## Band gaps of crystals that contain germanium

The following 7 crystals that contain germanium are listed with their band gaps, as calculated with r2SCAN+rVV10 in the program VASP. The calculations start from structures that had already been relaxed with rev-vdW-DF2. The mean atomic mass follows from the formula alone and does not come from the calculations.

| crystal | mean atomic mass (u) | band gap (eV) |
|---|---|---|
| TaSi6Ge2C5 (R3m) | 39.6 | 0.000 |
| GeSn2C3 (P3m1) | 57.7 | 0.000 |
| In4GeC2 (R3m) | 79.4 | 0.000 |
| Ge3SnTeSe3 (Pm) | 87.6 | 0.625 |
| GeSb2Te4 (Cm) | 118.1 | 0.217 |
| GeBi2Sb2Te7 (P-3m1) | 135.6 | 0.375 |
| GeBi4Te7 (P-3m1) | 150.1 | 0.611 |

On average, the band gap is 0.457 eV for the 4 crystals that contain tellurium and 0.000 eV for the rest. As a rule, the crystals with the larger band gap are also those whose mean atomic mass is higher. The trend does not hold everywhere. Compared with GeBi2Sb2Te7, Ge3SnTeSe3 has a larger band gap (0.625 eV against 0.375 eV), but its mean atomic mass is lower (87.6 u against 135.6 u).